## Shear modulus and elastic constant C44 of crystals that contain arsenic

For 8 crystals that contain arsenic, the table reports the shear modulus and elastic constant C44. These are calculated values: MACE was used with MACE-MPA-0 throughout. The mean atomic mass needs no calculation. It is given by the formula of each crystal.

| crystal | shear modulus (GPa) | C44 (GPa) | mean atomic mass (u) |
|---|---|---|---|
| Al4Ga4As3PN4 (R3m) | 33 | 32 | 44 |
| Al2Ga2AsP3 (R3m) | 42 | 37 | 45 |
| Al5BAs6 (P3m1) | 32 | 27 | 50 |
| Ga7SbAs3N3 (R3m) | 23 | 26 | 63 |
| Al2Ga3SbAs4 (R3m) | 30 | 26 | 68 |
| Ca4BiAs (I4mm) | 24 | 22 | 74 |
| Nb6As5P (P-62m) | 106 | 140 | 80 |
| GaIn4As4P (I-4m2) | 24 | 34 | 86 |

Looking at the elastic constant C44 and the shear modulus side by side, the two tend to rise together. Compare GaIn4As4P with Al5BAs6. Although GaIn4As4P has the higher elastic constant C44 (34 GPa, against 27 GPa for Al5BAs6), its shear modulus of 24 GPa is lower than the 32 GPa of Al5BAs6.